### Point defects in crystals that contain silicon, calculated maximum shift of a host atom, outward shift of the neighbours and defect formation energy

The maximum shift of a host atom, outward shift of the neighbours and defect formation energy of 14 point defects in crystals that contain silicon were calculated with MACE-MPA-0, using MACE 0.3.16, and are given in the table.

| crystal | crystal structure | defect | max. shift of a host atom (Å) | mean outward shift of neighbours (Å) | defect formation energy (eV) |
|---|---|---|---|---|---|
| CoNiSi4 | R-3m | Co-on-Ni antisite, cell of 24 atoms | 0.035 | −0.033 | −0.4 |
| Si4Ge3Sn | Pmm2 | Ge-on-Sn antisite, cell of 32 atoms | 0.141 | −0.138 | −0.3 |
| SiGe3 | P3m1 | Ge-on-Si antisite (site 2 of 2), cell of 32 atoms | 0.052 | 0.046 | −0.1 |
| SiGe | Pm | Si-on-Ge antisite (site 1 of 4), cell of 32 atoms | 0.035 | −0.034 | −0.1 |
| Si3P4 | I-43d | P-on-Si antisite, cell of 28 atoms | 0.049 | −0.021 | 0.8 |
| TiSi2 | Cmcm | Si vacancy (8-fold site), cell of 29 atoms | 0.094 | −0.012 | 1.0 |
| Ti3TaSi4 | Pmmm | Ti vacancy (site 3 of 3), cell of 31 atoms | 0.173 | −0.115 | 1.7 |
| W3MoSi7Ge | Cm | Si vacancy (site 7 of 7), cell of 35 atoms | 0.094 | −0.018 | 2.0 |
| TiPd5Si | P4/mmm | Pd-on-Ti antisite, cell of 28 atoms | 0.060 | 0.028 | 2.3 |
| Pt2SiGe | P4mm | Ge-on-Pt antisite (next to 4 Ge and 2 Si), cell of 32 atoms | 0.108 | 0.081 | 2.4 |
| TiSiO4 | C2/m | O vacancy (next to 3 Si), cell of 35 atoms | 1.121 | 0.228 | 3.1 |
| Zr2HfTiSi4O16 | C2 | O vacancy (site 3 of 8), cell of 23 atoms | 0.149 | −0.124 | 5.7 |
| Si2GeN4 | Imma | Si vacancy (6-fold site), cell of 27 atoms | 0.211 | 0.199 | 8.3 |
| HfSi3O8 | C2/m | Si vacancy (site 2 of 2), cell of 23 atoms | 0.180 | 0.147 | 12.6 |

Defect formation energy tends to be higher where maximum shift of a host atom is larger. Compare the Ge-on-Sn antisite in Si4Ge3Sn and the Pd-on-Ti antisite in TiPd5Si. The Ge-on-Sn antisite in Si4Ge3Sn has a larger maximum shift of a host atom (0.141 Å vs 0.060 Å), but its defect formation energy is lower: −0.3 eV vs 2.3 eV. The Ti vacancy in Ti3TaSi4 and the Ge-on-Pt antisite in Pt2SiGe give another counterexample. The maximum shift of a host atom of the Ti vacancy in Ti3TaSi4, 0.173 Å, is larger than the 0.108 Å of the Ge-on-Pt antisite in Pt2SiGe, while the defect formation energy of the Ti vacancy in Ti3TaSi4, 1.7 eV, is lower than the 2.4 eV of the Ge-on-Pt antisite in Pt2SiGe. Each defect is neutral, and its energy is for atoms exchanged with the pure elements.